Results for films with (001) faces: surface energy and mean nearest-neighbour distance

The table below gives the surface energy and mean nearest-neighbour distance of 12 films with (001) faces, all calculated with MEAM in LAMMPS.

```
crystal      crystal structure    film  surface energy (J/m²)  mean nearest-neighbour distance (Å)
Ni(001)                    fcc  10.4 Å                    1.9                               2.4756
Co(001)                    fcc   5.2 Å                    2.2                               2.4432
CoPt(001)                 Pmma   4.6 Å                    2.0                               2.4972
Ni3Pt2(001)               C2/m   8.4 Å                    2.0                               2.4831
FeCo4(001)                Immm  18.9 Å                    2.1                               2.4501
Pd(001)                    fcc   5.9 Å                    1.7                               2.7239
NbC(001)             rock salt   6.7 Å                    2.5                               2.2182
Al(001)                    fcc  10.0 Å                    0.8                               2.8600
Y(001)                     fcc  19.9 Å                    1.8                               3.5549
CoPd(001)                 C2/m  13.1 Å                    2.0                               2.5670
Li3Mg2(001)               C2/m   8.9 Å                    0.6                               2.8709
Ni3Pd2(001)               Immm  13.3 Å                    1.8                               2.5260
```

The table suggests that the surface energy tends to be lower in crystals whose mean nearest-neighbour distance is larger, at least as a rule. CoPt(001) has a larger mean nearest-neighbour distance than Ni(001) (2.4972 Å against 2.4756 Å), but its surface energy, 2.0 J/m², is higher than that of Ni(001), 1.9 J/m². Y(001) has the largest mean nearest-neighbour distance in the table, at 3.5549 Å, and NbC(001) the smallest, at 2.2182 Å.